**Summary of effective electron mass, volume per atom and density across crystals that contain selenium**

This table holds effective electron mass, volume per atom and density of 12 crystals that contain selenium, each computed with PBE+D3(BJ) using VASP.

<table>
<tr><th>crystal</th><th>electron mass (mₑ)</th><th>volume per atom (Å³)</th><th>density (g/cm³)</th></tr>
<tr><td>Ta2Re2Se3S5 (Pm)</td><td>0.65</td><td>18.6</td><td>8.416</td></tr>
<tr><td>Bi4Sb4Te5SeS6 (Pm)</td><td>0.19</td><td>27.9</td><td>6.631</td></tr>
<tr><td>Mo2TeSeS2 (P3m1)</td><td>0.59</td><td>19.4</td><td>6.603</td></tr>
<tr><td>PtSn3Se2S6 (Cm)</td><td>0.59</td><td>22.0</td><td>5.660</td></tr>
<tr><td>Sb2SeSI2 (Pmn2_1)</td><td>0.33</td><td>29.8</td><td>5.649</td></tr>
<tr><td>Sn2Se3S (P2_1/m)</td><td>0.30</td><td>24.9</td><td>5.622</td></tr>
<tr><td>Sb4Se3S3 (Pmc2_1)</td><td>0.39</td><td>24.7</td><td>5.525</td></tr>
<tr><td>As2Se3 (P2_1/c)</td><td>0.45</td><td>24.1</td><td>5.330</td></tr>
<tr><td>GaInSe2 (R3m)</td><td>0.07</td><td>26.8</td><td>5.303</td></tr>
<tr><td>Sb8Se3S9 (Pm)</td><td>0.42</td><td>24.1</td><td>5.161</td></tr>
<tr><td>Ga3In5Se5S3 (Pm)</td><td>0.11</td><td>26.4</td><td>5.009</td></tr>
<tr><td>Ga6In2Se5S3 (P3m1)</td><td>0.13</td><td>24.5</td><td>4.827</td></tr>
</table>

The effective electron mass spans 0.07 mₑ (GaInSe2) to 0.65 mₑ (Ta2Re2Se3S5). Where the effective electron mass is larger, the volume per atom is smaller in most cases. Not every pair follows this. For Sb2SeSI2 the effective electron mass is 0.33 mₑ, for Ga3In5Se5S3 it is 0.11 mₑ, yet the volume per atom of Sb2SeSI2, at 29.8 Å³, is larger than the 26.4 Å³ of Ga3In5Se5S3. Likewise, Sn2Se3S has a larger effective electron mass than Ga6In2Se5S3 (0.30 mₑ against 0.13 mₑ) while its volume per atom (24.9 Å³) is larger than that of Ga6In2Se5S3 (24.5 Å³). The mean effective electron mass is 0.10 mₑ among the 3 crystals that contain indium and 0.43 mₑ among the rest.